The table below gives the longitudinal speed of sound, elastic constant C12 and elastic constant C11 of 6 crystals of space group P3_221, calculated with PBEsol in VASP.

| crystal | longitudinal speed of sound (km/s) | C12 (GPa) | C11 (GPa) |
|---|---|---|---|
| AlNO4 | 6.53 | 50.1 | 104.92 |
| SiS2 | 4.86 | 29.5 | 47.35 |
| AlAsO4 | 4.34 | 14.8 | 49.91 |
| Te | 3.21 | 13.1 | 53.89 |
| Se | 3.18 | 10.4 | 36.98 |
| HgTe | 2.38 | 16.5 | 48.07 |

At 6.53 km/s, the longitudinal speed of sound of AlNO4 is the highest in the table. The longitudinal speed of sound of HgTe, at 2.38 km/s, is the lowest. Where the longitudinal speed of sound is higher, the elastic constant C12 is generally higher too. Te is an exception: its longitudinal speed of sound is higher than that of HgTe (3.21 km/s against 2.38 km/s), yet its elastic constant C12 is lower (13.1 GPa against 16.5 GPa).